In a series of GPAW calculations with PW91, the minimum direct gaps were determined for 11 crystals that contain lithium, and the table summarizes the outcome. The geometries entering the calculations had been obtained earlier by relaxation with PBE. Unlike the other columns, the mean atomic mass was not calculated but derived from the formula of each crystal.

| crystal | structure | mean atomic mass (u) | minimum direct gap (eV) |
|---|---|---|---|
| Li3SbTe4 | I-42m | 81.62 | 0.8 |
| LiAg3Br2Cl2 | P4mm | 70.16 | 2.4 |
| SrLiLaHf3O9 | P3m1 | 60.86 | 3.5 |
| Li2TaSbO6 | R3 | 41.26 | 3.4 |
| Li2TaSbO6 | P4/m | 41.26 | 2.5 |
| LiNb2AgO6 | R3 | 39.66 | 2.6 |
| Li3SbAs2O6 | C2/m | 32.37 | 0.7 |
| Li2NbCo3O8 | R-3m | 29.40 | 0.9 |
| Li2VCo3O8 | R-3m | 26.40 | 0.3 |
| LiCoO2 | R-3m | 24.47 | 1.1 |
| CaLiAlF6 | P-31c | 20.89 | 7.7 |

At the upper end of the minimum direct gap values stands CaLiAlF6 with 7.7 eV, and at the lower end stands Li2VCo3O8 with 0.3 eV. In the present set, the mean atomic mass varies without any clear dependence on the minimum direct gap.